Summary of calculated band gaps in crystals of space group Pm

Here we summarize r2SCAN+rVV10 calculations in VASP of the band gaps for 8 crystals of space group Pm. We took the structures as relaxed with PBEsol and did not relax them again. The mean atomic mass is included for reference and follows from the formula, not from any calculation.

```
crystal,mean atomic mass (u),band gap (eV)
Al5GaP6,32.5,1.86
Al5GaAs6,54.5,1.74
Al5GaSb6,77.9,1.17
Zn2Pb2Te3S,120.0,0.70
HfTi3Si4,54.3,0.00
CoNi2PdGe4,71.7,0.00
HfTiNb4Mn2P4,69.3,0.00
Al6GaSbN8,29.1,0.00
```

Sorting the crystals by band gap does not put them in any recognizable order of mean atomic mass. Along Al5GaP6 1.86 eV, Al5GaAs6 1.74 eV, Al5GaSb6 1.17 eV, where one element moves down its group and the rest stays the same, the band gap goes down at every step.